Calculated minimum direct gap, mean nearest-neighbour distance and surface energy of films that contain nitrogen

The table lists the minimum direct gap, mean nearest-neighbour distance and surface energy of 12 films that contain nitrogen, calculated with r2SCAN+D3(BJ)-ATM in the unnamed code.

| crystal | crystal structure | film | minimum direct gap (eV) | mean nearest-neighbour distance (Å) | surface energy (J/m²) |
|---|---|---|---|---|---|
| SiGeN2O(001) | P2_1 | 9.6 Å | 3.44 | 1.6912 | 1.802 |
| Y2ScInN4(010) | C2/m | 8.4 Å | 0.65 | 2.2180 | 2.549 |
| InN(10-10) | wurtzite | 12.3 Å | 0.34 | 2.1090 | 1.587 |
| AlGa4InN6(010) | Cm | 14.7 Å | 2.12 | 1.9095 | 2.014 |
| YSc2N3(001) | Cmcm | 11.7 Å | 0.50 | 2.2119 | 1.325 |
| Hf2CN4(10-11) | P-3m1 | 5.7 Å | 3.26 | 1.7036 | 1.088 |
| ScN(001) | rock salt | 20.3 Å | 0.29 | 2.2157 | 1.579 |
| ScInN2(110) | P4/mmm | 9.2 Å | 0.99 | 2.2220 | 1.291 |
| NbN(110) | I4_1md | 17.5 Å | 0.39 | 2.1776 | 3.233 |
| TaNO(010) | P2_1/c | 5.1 Å | 0.96 | 1.9170 | 3.534 |
| Sc4InN5(110) | I4/mmm | 9.1 Å | 1.24 | 2.1959 | 1.443 |
| ScAlN2(110) | P4/mmm | 6.4 Å | 1.73 | 2.0601 | 1.368 |

Of all entries, TaNO(010) has the highest surface energy (3.534 J/m²) and Hf2CN4(10-11) the lowest surface energy (1.088 J/m²). Sorting by the surface energy gives no clear order in the minimum direct gap.